**Computed ionisation energy and band gap for single layers**

This brief records the ionisation energy and band gap calculated for 8 single layers. All values came from LAK calculations run in VASP 6.6.1. Structure relaxation had been done earlier with PBEsol.

```
crystal,ionisation energy (eV),band gap (eV)
ZnHgI4,6.161,1.406
ZnCdF4,9.174,4.668
W2MoTe6,4.698,1.337
ZnHgBr4,7.147,2.582
HfSn3S8,7.248,1.653
GeSnS4,6.921,1.592
NbHgSeS2,6.285,1.784
ZnHgCl4,7.871,3.351
```

Across the table, the band gap ranged from 1.337 eV for W2MoTe6 to 4.668 eV for ZnCdF4. Where the ionisation energy was higher, the band gap was usually larger too.

HfSn3S8 and ZnHgBr4 went against this tendency. HfSn3S8 had the higher ionisation energy (7.248 eV against 7.147 eV), yet its band gap (1.653 eV) was smaller than that of ZnHgBr4 (2.582 eV). The 4 crystals that contain zinc had a mean band gap of 3.002 eV. The others had a mean of 1.591 eV.